For 14 point defects in crystals that contain oxygen, the maximum atomic spin moment and gap between filled and empty levels given here were obtained from HSE06 calculations carried out with VASP. The geometries were taken from an earlier relaxation with r2SCAN.

| crystal | crystal structure | defect | max. spin moment of an atom (μB) | gap between filled and empty levels (eV) |
|---|---|---|---|---|
| MgTiO3 | R-3 | 25% Nb | 0.49 | 0.39 |
| La2MgMnO6 | R-3 | Li-doped, cell of 40 atoms | 2.92 | 0.00 |
| ZnSnO3 | R3c | Ag-doped, cell of 40 atoms | 0.50 | 1.32 |
| CdGeO3 | R-3 | 25% Sb | 0.15 | 0.00 |
| Al2O3 | R-3c | Au-doped, cell of 40 atoms | 0.93 | 2.52 |
| Bi2SeO2 | I4/mmm | 3.85% Ru | 3.62 | 1.33 |
| TaInO4 | P2/c | Re-doped, cell of 24 atoms | 1.66 | 1.88 |
| Zr3TiO8 | P-43m | 6.25% N | 0.48 | 0.00 |
| LiNbO3 | R3c | Pd-doped, cell of 40 atoms | 0.24 | 0.54 |
| YTaO4 | P2/c | Ru-doped, cell of 24 atoms | 2.06 | 2.58 |
| BiFeO3 | R3c | Pt-doped, cell of 40 atoms | 4.12 | 0.00 |
| YScTa2O8 | P2 | 12.5% F | 0.33 | 1.00 |
| SiSn6O8 | F-43m | 16.7% Bi | 0.37 | 0.40 |
| Cu2O | Pn-3m | Bi-doped, cell of 24 atoms | 0.53 | 0.37 |

The maximum atomic spin moment and the gap between filled and empty levels show no clear relation to each other in this table.